The following values of degree of spin polarisation near the Fermi level, maximum atomic spin moment and density were computed for 13 crystals of space group Fm-3m. All calculations were performed with PBEsol in VASP 6.6.1.

```
crystal    degree of spin polarisation (%)  max. spin moment of an atom (μB)  density (g/cm³)
Ti3Ga                                 1.34                               0.8             5.63
Sr2TiReO6                             5.33                               0.2             6.95
Li7Mo                                10.81                               2.7             1.71
La2MnNiS6                            12.97                               2.9             5.26
Nd2AlFeO6                            49.04                               2.9             7.50
FeCoNi6                              76.28                               2.8             9.24
La2TiMnO6                            95.73                               1.3             6.99
Ba2VSbO6                             99.20                               1.8             6.83
Ce2AlFeO6                            99.68                               0.7             7.36
Cs2CuF6                              99.94                               0.5             4.25
Sr2TiCrO6                            99.98                               1.8             5.43
Rb2MnAgF6                           100.00                               3.7             4.73
Cs2MoBr6                            100.00                               1.6             4.69
```

At one end of the range lies FeCoNi6, whose density of 9.24 g/cm³ is the highest in the table. At the other end lies Li7Mo, with 1.71 g/cm³. The density and the degree of spin polarisation near the Fermi level appear to vary independently of each other in this set.

The crystals Sr2TiReO6 and La2TiMnO6 have nearly the same density (6.95 g/cm³ and 6.99 g/cm³), yet their values of degree of spin polarisation near the Fermi level differ clearly: 5.33 % against 95.73 %. For the 3 crystals that contain iron, the density averages 8.03 g/cm³. The remaining crystals average 5.25 g/cm³.